For 8 films with (11-20) faces, the mean nearest-neighbour distance, surface energy and density of states near the Fermi level were calculated with PBEsol, using the unnamed code. The results are collected in the following table.

| crystal | crystal structure | film | mean nearest-neighbour distance (Å) | surface energy (J/m²) | DOS within 0.2 eV of the Fermi level (states/eV per atom) |
|---|---|---|---|---|---|
| ScIn3C3(11-20) | P-6m2 | 7.6 Å | 2.0754 | −0.16 | 0.329 |
| Si4GeC(11-20) | P3m1 | 7.2 Å | 2.1141 | 0.87 | 0.240 |
| LaYAl6(11-20) | P-6m2 | 16.1 Å | 2.8267 | 1.30 | 0.444 |
| WSiC2(11-20) | P3m1 | 6.2 Å | 1.8768 | 2.32 | 0.285 |
| CoCu(11-20) | WC type | 4.9 Å | 2.3486 | 2.34 | 1.089 |
| NbVC2(11-20) | P-6m2 | 7.3 Å | 2.0199 | 2.64 | 0.513 |
| ZrNbN2(11-20) | P-6m2 | 6.1 Å | 2.0895 | 2.65 | 0.535 |
| ZrWC2(11-20) | P-6m2 | 9.1 Å | 2.1252 | 2.73 | 0.616 |

- As a tendency, the density of states near the Fermi level increased along with the surface energy across the table.
- An exception was found in ZrNbN2(11-20) and CoCu(11-20). Although the surface energy was higher for ZrNbN2(11-20) (2.65 J/m²) than for CoCu(11-20) (2.34 J/m²), the density of states near the Fermi level of ZrNbN2(11-20) was lower: 0.535 states/eV per atom against 1.089 states/eV per atom.
- The crystals WSiC2(11-20) and CoCu(11-20) had nearly the same surface energy, 2.32 J/m² and 2.34 J/m², but clearly different values of the density of states near the Fermi level: 0.285 states/eV per atom and 1.089 states/eV per atom.